Distance to the site's neighbours and substitution energy for a set of tin-doped crystals that contain antimony

The values of distance to the site's neighbours and substitution energy in this table are calculated, not measured. They come from PET-OMat-S runs in UPET for 14 tin-doped crystals that contain antimony.

```
crystal      crystal structure                             defect  mean distance to neighbours (Å)  substitution energy (eV)
GaBSb2                     R3m         Sn-doped, cell of 28 atoms                             2.47                    -0.150
Ga3SbAs2                  P3m1         Sn-doped, cell of 24 atoms                             2.62                     0.588
Al5BiSb4                 I-4m2         Sn-doped, cell of 50 atoms                             2.65                     0.256
Ga3Sb2As                 I-4m2         Sn-doped, cell of 30 atoms                             2.66                     0.705
Al2In4SbAs5                 Cm         Sn-doped, cell of 24 atoms                             2.73                     0.783
In6Sb2As3P                P3m1         Sn-doped, cell of 36 atoms                             2.76                     0.272
In4SbAsP2                P-42m         Sn-doped, cell of 32 atoms                             2.77                     0.841
ZnSb                      Pbca         Sn-doped, cell of 32 atoms                             2.77                     0.452
In2SbAs                  P-4m2         Sn-doped, cell of 32 atoms                             2.83                     0.846
In4BSb3As2                 R3m         Sn-doped, cell of 30 atoms                             2.83                     0.149
InBSb2                   P-4m2         Sn-doped, cell of 32 atoms                             2.84                     0.386
InAuSb2                    R3m         Sn-doped, cell of 28 atoms                             2.86                    -0.211
GaInSb2                    R3m         Sn-doped, cell of 28 atoms                             2.86                     0.337
Bi2Sb2Te5Se                  –  Sn-doped, sheet, cell of 20 atoms                             3.11                    -0.120
```

The largest distance to the site's neighbours here is 3.11 Å, for Sn-doped Bi2Sb2Te5Se. The smallest is 2.47 Å, for Sn-doped GaBSb2. These data show no clear trend of substitution energy with distance to the site's neighbours.